The table lists the effective hole mass and mean nearest-neighbour distance of 6 crystals that contain zirconium, calculated with PBE in CP2K.

| crystal | hole mass (mₑ) | mean nearest-neighbour distance (Å) |
|---|---|---|
| ZrSi2O6 (C2) | 3.63 | 1.6679 |
| ZrHfTi2O8 (P-1) | 2.69 | 1.9867 |
| ZrHfGeSnO8 (Pm) | 1.82 | 2.0213 |
| Ba3ZrTi2O9 (P-3m1) | 1.16 | 2.1919 |
| CaZrAl2O6 (P4/mmm) | 0.78 | 1.9866 |
| ZrPbSeO2 (P4mm) | 0.60 | 2.3116 |

With 3.63 mₑ, ZrSi2O6 has the largest effective hole mass of all entries, whereas the effective hole mass of ZrPbSeO2, 0.60 mₑ, is the smallest. A larger mean nearest-neighbour distance is, for most entries, accompanied by a smaller effective hole mass. Compared with CaZrAl2O6, ZrHfGeSnO8 combines a larger mean nearest-neighbour distance (2.0213 Å versus 1.9866 Å) with a larger effective hole mass (1.82 mₑ versus 0.78 mₑ), contrary to the tendency stated above.